# Basal-plane Drude plasma energy, density and product of resistivity and mean free path for crystals of two elements

The data cover 9 crystals of two elements. Their basal-plane Drude plasma energy, density and product of resistivity and mean free path were computed in VASP at the PBEsol level.

```
crystal           basal-plane Drude plasma energy (eV)  density (g/cm³)  resistivity × mean free path (×10⁻¹⁶ Ω m²)
LaGe2 (I4_1/amd)                                  4.12              6.8                                      17.022
VNi3 (I4/mmm)                                     3.91              8.8                                      11.630
FeNi3 (P4/mmm)                                    6.64              9.1                                       5.472
CoSn2 (I4/mcm)                                    4.89              9.2                                      13.827
RuMo (R-3m)                                       9.27             11.4                                       4.672
PdRh (P-3m1)                                      7.36             12.4                                       5.026
FeW (P4/mmm)                                      4.55             14.8                                       9.935
Ta3C2 (P-3m1)                                     4.65             14.9                                      12.013
CuAu2 (I4/mcm)                                    7.57             16.5                                       8.785
```

As a rule, a higher basal-plane Drude plasma energy comes with a smaller product of resistivity and mean free path. The trend is clear but not strict. CoSn2 and VNi3 form an exception. The basal-plane Drude plasma energy of CoSn2 is 4.89 eV, against 3.91 eV for VNi3. The product of resistivity and mean free path of CoSn2 is 13.827 ×10⁻¹⁶ Ω m², which is larger than the 11.630 ×10⁻¹⁶ Ω m² of VNi3. The product of resistivity and mean free path ranges from 4.672 ×10⁻¹⁶ Ω m² for RuMo to 17.022 ×10⁻¹⁶ Ω m² for LaGe2.